Here we have 8 crystals that contain indium, and for each one the elastic constant C44 and minimum direct gap were calculated with r2SCAN+D4, using the unnamed plane-wave code.

```
crystal     structure  C44 (GPa)  minimum direct gap (eV)
CuInS2       P6_3/mmc       2.01                    1.304
In2SeS          P-6m2       8.35                    0.994
Ga3InSe2S2       P3m1       8.68                    1.526
InCuSe2      P6_3/mmc       0.36                    0.796
In2SeS          P-3m1       8.59                    1.061
In3AsP2         I-4m2      43.31                    0.739
GaInCu2O4       P-6m2      23.45                    1.449
InCuO2       P6_3/mmc      17.98                    1.214
```

If you run down the column, In3AsP2 has the highest elastic constant C44 at 43.31 GPa, and InCuSe2 has the lowest at 0.36 GPa. In this table the elastic constant C44 and the minimum direct gap don't show any clear relation to each other. The mean elastic constant C44 is 6.50 GPa for the 4 crystals that contain selenium and 21.69 GPa for all the rest. The elastic constant C44 of Ga3InSe2S2 is 8.68 GPa and that of In2SeS (P-3m1) is 8.59 GPa, about the same. Their minimum direct gaps, though, come out quite different: 1.526 eV and 1.061 eV.